### Computed density and lattice parameter a of crystals of space group R-3m that contain arsenic

For 12 crystals of space group R-3m that contain arsenic, I calculated the density and lattice parameter a with PBE, using Quantum ESPRESSO. The values are collected below. Note that the mean atomic mass column comes from the chemical formula, not from the calculations.

| crystal | mean atomic mass (u) | density (g/cm³) | a (Å) |
|---|---|---|---|
| BaAu4As2 | 153.58 | 11.252 | 4.615 |
| Cd2AsI | 106.66 | 6.346 | 4.236 |
| Hf2InFe4As | 96.26 | 11.192 | 4.336 |
| Cd2AsBr | 94.91 | 6.071 | 4.182 |
| LaY4As5 | 86.91 | 5.619 | 4.172 |
| Cd2AsCl | 83.80 | 5.626 | 4.154 |
| As | 74.92 | 5.503 | 3.818 |
| Ti2InFe4As | 63.61 | 8.162 | 4.185 |
| Ca2AsF | 43.52 | 3.194 | 4.184 |
| CuAsF4 | 35.74 | 4.688 | 3.922 |
| Al6As2C3 | 31.62 | 3.432 | 3.550 |
| LiAsO2 | 28.46 | 4.334 | 3.152 |

The lattice parameter a ranges from 3.152 Å for LiAsO2 to 4.615 Å for BaAu4As2. On the whole, the lattice parameter a follows the mean atomic mass: where the mean atomic mass is higher, the lattice parameter a is usually larger too. One departure from the trend: LaY4As5 has a higher mean atomic mass than Ti2InFe4As (86.91 u versus 63.61 u), while its lattice parameter a is smaller (4.172 Å versus 4.185 Å). Cd2AsCl and Ca2AsF do not follow the tendency either. For Cd2AsCl the mean atomic mass is higher (83.80 u, as opposed to 43.52 u for Ca2AsF), whereas its lattice parameter a is smaller, 4.154 Å compared with 4.184 Å. Along Cd2AsCl 4.154 Å, Cd2AsBr 4.182 Å, Cd2AsI 4.236 Å, where a single element moves down its group, each step gives a larger lattice parameter a.

Volumes obtained with PBE tend to be slightly larger than measured ones, so the densities come out slightly low.